### Calculated electron–phonon coupling constant and Debye temperature of crystals of space group P-6m2

The table lists the electron–phonon coupling constant and Debye temperature of 15 crystals of space group P-6m2. All values were calculated with PBEsol in the unnamed plane-wave code.

| crystal | electron–phonon coupling λ | elastic Debye temperature (K) |
|---|---|---|
| Zr3MoN4 | 1.6 | 566 |
| VMo3N4 | 0.8 | 777 |
| Zr4AlSiN2 | 0.5 | 535 |
| Ti3MoN4 | 0.5 | 847 |
| Mo2SbP | 0.4 | 451 |
| CuRh3 | 0.4 | 423 |
| Cu3Pd3Sn2 | 0.3 | 290 |
| TiTaCo6 | 0.3 | 505 |
| TaMo2CN2 | 0.3 | 712 |
| TaNi6Si4 | 0.3 | 470 |
| TiMo2CN2 | 0.2 | 845 |
| Nb2WCN2 | 0.2 | 661 |
| NbCo6W | 0.2 | 526 |
| ZrTaNb2N4 | 0.2 | 671 |
| TaWCN | 0.2 | 602 |

The Debye temperature ranges from 290 K for Cu3Pd3Sn2 to 847 K for Ti3MoN4. No clear link between the electron–phonon coupling constant and the Debye temperature can be seen here.